For each of 6 crystals of space group P4_2/mnm that contain oxygen, band gap, elastic constant C11, elastic constant C44 and lattice parameter a are given. These were obtained with PBEsol, run in Quantum ESPRESSO.

```
crystal  band gap (eV)  C11 (GPa)  C44 (GPa)  a (Å)
CdO              0.000         92         14   6.11
ZnO              0.721        152         32   5.51
TiO2             1.863        277        120   4.59
MgP2O6           2.684        287        167   4.24
BeO              7.101        329        129   4.61
SiO2             5.391        419        240   4.19
```

SiO2 has the highest elastic constant C44 in the table, at 240 GPa. CdO has the lowest, at 14 GPa. Where the elastic constant C11 is higher, the elastic constant C44 is usually higher as well. Against this trend, the elastic constant C44 of BeO (129 GPa) is lower than that of MgP2O6 (167 GPa), even though the elastic constant C11 of BeO (329 GPa) is higher than that of MgP2O6 (287 GPa). Band gaps calculated with PBEsol are usually smaller than measured ones.